## Calculated mean nearest-neighbour distance, density, maximum atomic spin moment and degree of spin polarisation near the Fermi level of crystals that contain rhodium

The table below lists the mean nearest-neighbour distance, density, maximum atomic spin moment and degree of spin polarisation near the Fermi level of 13 crystals that contain rhodium, calculated with PBE in Quantum ESPRESSO 7.5.

| crystal | mean nearest-neighbour distance (Å) | density (g/cm³) | max. spin moment of an atom (μB) | degree of spin polarisation (%) |
|---|---|---|---|---|
| FeNi2Rh (Pmm2) | 2.531 | 9.460 | 3.022 | 12.0 |
| FeRh (CsCl type) | 2.605 | 9.682 | 3.248 | 80.1 |
| Fe5NiRh4 (P4/m) | 2.549 | 9.413 | 3.219 | 81.0 |
| FeNi2Rh (P3m1) | 2.525 | 9.404 | 2.757 | 45.7 |
| Al4Fe2CoRh (P4/mmm) | 2.490 | 6.478 | 0.708 | 64.3 |
| NiRh7 (Im-3m) | 2.639 | 11.423 | 0.514 | 26.7 |
| MnCd2Rh (Heusler) | 2.812 | 9.278 | 3.782 | 27.7 |
| NiCuRh (I4mm) | 2.542 | 9.977 | 0.684 | 41.7 |
| Al4CoCu2Rh (P4/mmm) | 2.537 | 6.374 | 0.506 | 17.0 |
| Mn3Al3Rh2 (P-6m2) | 2.516 | 6.112 | 3.423 | 15.5 |
| Cs2RhI3Cl3 (R3m) | 2.800 | 4.041 | 0.375 | 63.3 |
| Fe5Rh4Ir (P4/m) | 2.604 | 10.746 | 3.265 | 77.5 |
| MnRh2Sn (Heusler) | 2.725 | 10.116 | 3.825 | 14.9 |

Among these crystals, MnRh2Sn shows the largest maximum atomic spin moment (3.825 μB), while Cs2RhI3Cl3 shows the smallest (0.375 μB). No clear relation between the maximum atomic spin moment and the density is apparent in this table.